**Results for crystals of space group P-6m2: density, volume per atom and formation energy**

This table holds density, volume per atom and formation energy for 16 crystals of space group P-6m2. The values come from PBEsol calculations run in VASP 6.6.1. The mean atomic mass needs no calculation, since the formula already fixes it.

```
crystal      density (g/cm³)  volume per atom (Å³)  formation energy (eV/atom)  mean atomic mass (u)
Ir4SiGe               17.307                 13.91                       -0.18                 144.9
ZrHf7N8               13.234                 11.39                       -1.95                  90.8
Pd8SiPb3              12.386                 16.77                       -0.28                 125.1
ZrRu6Si3Ge3            8.675                 14.72                       -0.32                  76.9
In5Hg                  8.494                 25.24                        0.00                 129.1
ZrMoCS                 6.998                 13.72                       -0.85                  57.8
Zr4ZnGeC2              6.676                 16.38                       -0.73                  65.9
Cd3Ge3B2C2             6.524                 15.29                        0.89                  60.1
V2Te2S                 6.076                 21.27                       -0.43                  77.8
K2Hg2SbAs              5.876                 31.84                       -0.35                 112.7
Ti2AlAs3               5.534                 17.38                       -0.62                  57.9
Ti6AlSn                5.364                 16.75                       -0.31                  54.1
Mg3Te2Se               4.635                 24.31                       -0.87                  67.8
La2NiP2Se              4.476                 29.52                       -0.71                  79.6
MgSnSe2                4.340                 28.79                       -0.68                  75.2
LiScS2                 2.357                 20.43                       -1.63                  29.0
```

The volume per atom and the density tend to move in opposite directions: a larger volume per atom usually comes with a lower density. The tendency does not hold for In5Hg and Ti6AlSn. The volume per atom of In5Hg is larger, at 25.24 Å³ against 16.75 Å³, but its density is higher: 8.494 g/cm³ against 5.364 g/cm³.

For In5Hg the mean atomic mass is 129.1 u, and for Ti6AlSn it is 54.1 u. This is why In5Hg ends up denser, even with the larger volume per atom. For the 3 crystals that contain selenium, the mean volume per atom is 27.54 Å³. For all other crystals it is 18.08 Å³.